Debye temperature, formation energy and shear modulus of crystals of space group P-43m

Each row of the table is one of 11 crystals of space group P-43m. The columns hold Debye temperature, formation energy and shear modulus. These were obtained from calculations with PBEsol in VASP.

| crystal | elastic Debye temperature (K) | formation energy (eV/atom) | shear modulus (GPa) |
|---|---|---|---|
| Ge3C5 | 858.73 | 0.6603 | 183.13 |
| NbV3Fe4Sb4 | 373.17 | -0.2974 | 65.48 |
| K7NaS4 | 237.39 | -1.0563 | 9.45 |
| TaCu3S4 | 280.44 | -0.6273 | 27.48 |
| Cd3HgS4 | 200.81 | -0.5060 | 16.91 |
| Si4Ge3Sn | 407.49 | 0.0735 | 50.37 |
| In4PN3 | 331.19 | 0.0570 | 41.72 |
| Zn4Te3Se | 232.58 | -0.4508 | 24.63 |
| K7NaSe4 | 185.44 | -1.0640 | 8.00 |
| Li4Zn3CdAs4 | 360.20 | -0.4864 | 40.34 |
| Hg3PbSe4 | 96.30 | -0.1894 | 5.99 |

For Ge3C5, the formation energy is 0.6603 eV/atom. No other crystal in the table reaches this value. At the other end, K7NaSe4 has the lowest formation energy, -1.0640 eV/atom. In this table, a higher formation energy tends to go with a higher shear modulus. The tendency has exceptions. Compare Hg3PbSe4 with TaCu3S4. The formation energy is -0.1894 eV/atom for Hg3PbSe4 and -0.6273 eV/atom for TaCu3S4, so it is higher for Hg3PbSe4. The shear modulus is 5.99 GPa for Hg3PbSe4 and 27.48 GPa for TaCu3S4, which is lower for Hg3PbSe4. Of the crystals in the table, 3 contain sulfur. Their mean formation energy is -0.7299 eV/atom. For the rest the mean is -0.2122 eV/atom.